Here are 11 films with (110) faces, each with its net spin moment per atom and density of states near the Fermi level as calculated by WC. The calculations were run in SIESTA 5.4.2. These calculations start from structures that had already been relaxed, using PBEsol rather than the method applied here.

```json
[
  {"crystal": "Ni3Pd(110)", "crystal structure": "Pmmm", "film": "4.1 Å", "net moment per atom (μB)": 0.63, "DOS within 0.2 eV of the Fermi level (states/eV per atom)": 1.92},
  {"crystal": "NiPt(110)", "crystal structure": "P4/mmm", "film": "3.8 Å", "net moment per atom (μB)": 0.62, "DOS within 0.2 eV of the Fermi level (states/eV per atom)": 1.55},
  {"crystal": "CoNi(110)", "crystal structure": "P4/mmm", "film": "6.9 Å", "net moment per atom (μB)": 1.22, "DOS within 0.2 eV of the Fermi level (states/eV per atom)": 1.29},
  {"crystal": "CrAlCo2(110)", "crystal structure": "Heusler", "film": "4.0 Å", "net moment per atom (μB)": 0.00, "DOS within 0.2 eV of the Fermi level (states/eV per atom)": 1.11},
  {"crystal": "AlCoCu(110)", "crystal structure": "I4mm", "film": "6.0 Å", "net moment per atom (μB)": 0.30, "DOS within 0.2 eV of the Fermi level (states/eV per atom)": 1.04},
  {"crystal": "CoNi3B2(110)", "crystal structure": "Fmm2", "film": "5.4 Å", "net moment per atom (μB)": 0.14, "DOS within 0.2 eV of the Fermi level (states/eV per atom)": 0.93},
  {"crystal": "Fe3Si(110)", "crystal structure": "Fm-3m", "film": "5.9 Å", "net moment per atom (μB)": 1.56, "DOS within 0.2 eV of the Fermi level (states/eV per atom)": 0.91},
  {"crystal": "FePt(110)", "crystal structure": "P4/mmm", "film": "11.4 Å", "net moment per atom (μB)": 1.69, "DOS within 0.2 eV of the Fermi level (states/eV per atom)": 0.87},
  {"crystal": "CrN(110)", "crystal structure": "rock salt", "film": "4.3 Å", "net moment per atom (μB)": 1.05, "DOS within 0.2 eV of the Fermi level (states/eV per atom)": 0.73},
  {"crystal": "MnNi(110)", "crystal structure": "CsCl type", "film": "4.1 Å", "net moment per atom (μB)": 2.25, "DOS within 0.2 eV of the Fermi level (states/eV per atom)": 0.59},
  {"crystal": "Co3Cu2Si4(110)", "crystal structure": "–", "film": "11 Å, Cu at the surface", "net moment per atom (μB)": 0.06, "DOS within 0.2 eV of the Fermi level (states/eV per atom)": 0.54}
]
```

The net spin moment per atom ranges from 0.00 μB for CrAlCo2(110) up to 2.25 μB for MnNi(110). Among these crystals, no consistent link between the net spin moment per atom and the density of states near the Fermi level stands out. The 5 crystals that contain cobalt have a mean net spin moment per atom of 0.34 μB, while the rest average 1.30 μB.